The table below lists the volume per atom, bulk modulus and elastic constant C11 of 9 crystals that contain lithium, as calculated with rigid-ion Morse in LAMMPS 22 Jul 2025.

<table>
<tr><th>crystal</th><th>structure</th><th>volume per atom (Å³)</th><th>bulk modulus (GPa)</th><th>C11 (GPa)</th></tr>
<tr><td>Sr2Li2Mg2O5</td><td>P-3m1</td><td>11.7</td><td>110.7</td><td>152</td></tr>
<tr><td>LiScO2</td><td>P4_12_12</td><td>13.5</td><td>79.0</td><td>86</td></tr>
<tr><td>Li8GeO6</td><td>R-3</td><td>8.3</td><td>143.3</td><td>188</td></tr>
<tr><td>LiAlSn2O6</td><td>R3</td><td>10.6</td><td>170.0</td><td>315</td></tr>
<tr><td>BaLi2O2</td><td>I4_1/amd</td><td>16.3</td><td>49.1</td><td>89</td></tr>
<tr><td>CaLi2SiO4</td><td>P3_121</td><td>11.1</td><td>97.0</td><td>123</td></tr>
<tr><td>Li8SnO6</td><td>P6_3cm</td><td>10.1</td><td>102.2</td><td>125</td></tr>
<tr><td>Li2ZrSiO5</td><td>P4/nmm</td><td>10.9</td><td>175.8</td><td>373</td></tr>
<tr><td>LiAlO2</td><td>P4_12_12</td><td>10.0</td><td>126.3</td><td>120</td></tr>
</table>

A higher elastic constant C11 tends to go with a higher bulk modulus in this table. An exception is found in Li8SnO6 and LiAlO2: Li8SnO6 has the higher elastic constant C11 of the two (125 GPa against 120 GPa), yet its bulk modulus is lower than that of LiAlO2 (102.2 GPa against 126.3 GPa). Li2ZrSiO5 is found to have the highest bulk modulus in the table (175.8 GPa), while BaLi2O2 has the lowest (49.1 GPa).